**Table of crystals of space group P2/m that contain oxygen with band gaps**

For 9 crystals of space group P2/m that contain oxygen I calculated the band gaps with PBE, using CP2K, and collected the results in the table below. The crystal structures were relaxed beforehand with PBEsol, not with the method used for these values. The mean atomic mass is listed for reference. It is fixed by the composition, not computed.

\begin{tabular}{lrr}
\hline
crystal & band gap (eV) & mean atomic mass (u) \\
\hline
Zr3SiO8 & 2.64 & 35.8 \\
SiGe3O8 & 2.09 & 31.2 \\
HfSi3O8 & 1.76 & 32.6 \\
SiGe2SnO8 & 1.61 & 35.0 \\
Nb2O5 & 1.50 & 38.0 \\
GaIn3Cu4O8 & 0.27 & 49.8 \\
V3WO8 & 0.00 & 38.7 \\
GaAgHg2O4 & 0.00 & 80.3 \\
Nb3WO8 & 0.00 & 49.2 \\
\hline
\end{tabular}

There is a general tendency for the band gap to be smaller when the mean atomic mass is higher, but it is a tendency, not a strict rule. Compare Zr3SiO8 with HfSi3O8. Although Zr3SiO8 has the higher mean atomic mass, 35.8 u against 32.6 u, its band gap of 2.64 eV is larger than that of HfSi3O8, 1.76 eV.

One thing to watch: band gaps from PBE usually fall short of measured ones.